# Computed maximum atomic spin moment and degree of spin polarisation near the Fermi level of crystals of two elements

Calculations with WC in SIESTA gave the maximum atomic spin moment and degree of spin polarisation near the Fermi level for 15 crystals of two elements, which are tabulated below. The crystal structures had been relaxed with PBE before these calculations.

```json
[
  {"crystal": "CrGa4 (Immm)", "max. spin moment of an atom (μB)": 3.526, "degree of spin polarisation (%)": 3.0},
  {"crystal": "AlCo (P2/m)", "max. spin moment of an atom (μB)": 0.720, "degree of spin polarisation (%)": 19.4},
  {"crystal": "ZrNi5 (F-43m)", "max. spin moment of an atom (μB)": 0.228, "degree of spin polarisation (%)": 20.4},
  {"crystal": "Mn3Ga (Pm-3n)", "max. spin moment of an atom (μB)": 0.432, "degree of spin polarisation (%)": 34.1},
  {"crystal": "AlCo (R-3m)", "max. spin moment of an atom (μB)": 0.701, "degree of spin polarisation (%)": 40.4},
  {"crystal": "MnCo3 (P2/m)", "max. spin moment of an atom (μB)": 2.948, "degree of spin polarisation (%)": 51.1},
  {"crystal": "MnPd (R-3m)", "max. spin moment of an atom (μB)": 3.866, "degree of spin polarisation (%)": 55.9},
  {"crystal": "Fe3Ni2 (C2/m)", "max. spin moment of an atom (μB)": 2.653, "degree of spin polarisation (%)": 58.3},
  {"crystal": "Co3Pd (P-6m2)", "max. spin moment of an atom (μB)": 1.777, "degree of spin polarisation (%)": 70.4},
  {"crystal": "CoPd (R-3m)", "max. spin moment of an atom (μB)": 1.913, "degree of spin polarisation (%)": 76.0},
  {"crystal": "NiPd (R-3m)", "max. spin moment of an atom (μB)": 0.812, "degree of spin polarisation (%)": 79.5},
  {"crystal": "Ni3Pd (P-6m2)", "max. spin moment of an atom (μB)": 0.747, "degree of spin polarisation (%)": 82.2},
  {"crystal": "Fe2O3 (R-3c)", "max. spin moment of an atom (μB)": 0.986, "degree of spin polarisation (%)": 84.8},
  {"crystal": "VO2 (rutile)", "max. spin moment of an atom (μB)": 1.036, "degree of spin polarisation (%)": 97.6},
  {"crystal": "VO2 (I4_1/amd)", "max. spin moment of an atom (μB)": 1.065, "degree of spin polarisation (%)": 99.3}
]
```

Among these crystals, the degree of spin polarisation near the Fermi level was highest for VO2 (I4_1/amd), with 99.3 %, and lowest for CrGa4, with 3.0 %. The values gave no indication of a clear link between the degree of spin polarisation near the Fermi level and the maximum atomic spin moment. Averaged over the 3 crystals that contain oxygen, the degree of spin polarisation near the Fermi level was 93.9 %. The remaining crystals averaged 49.2 %.